We calculate the density and mean nearest-neighbour distance of 8 crystals of space group Imm2 with PET-OMat-S in UPET 0.3.1 and collect the values in the table below. We obtain the mean atomic mass from the formula, not from the calculations.

<table>
<tr><th>crystal</th><th>mean atomic mass (u)</th><th>density (g/cm³)</th><th>mean nearest-neighbour distance (Å)</th></tr>
<tr><td>GeC3</td><td>27</td><td>5.2</td><td>1.6442</td></tr>
<tr><td>Si3Sn</td><td>51</td><td>3.5</td><td>2.4322</td></tr>
<tr><td>AlGa4As4P</td><td>64</td><td>4.6</td><td>2.4495</td></tr>
<tr><td>MnFeCo2</td><td>57</td><td>8.1</td><td>2.4529</td></tr>
<tr><td>Zn3Te2Se</td><td>88</td><td>5.3</td><td>2.5553</td></tr>
<tr><td>Al3Ga2Sb5</td><td>83</td><td>4.6</td><td>2.6924</td></tr>
<tr><td>Cd3Te2Se</td><td>112</td><td>5.5</td><td>2.7527</td></tr>
<tr><td>Hg3Te2Se</td><td>156</td><td>7.4</td><td>2.7765</td></tr>
</table>

A larger mean nearest-neighbour distance tends to go with a higher mean atomic mass. MnFeCo2 breaks the pattern relative to AlGa4As4P. Its mean nearest-neighbour distance is larger (2.4529 Å against 2.4495 Å), and still its mean atomic mass is lower (57 u against 64 u).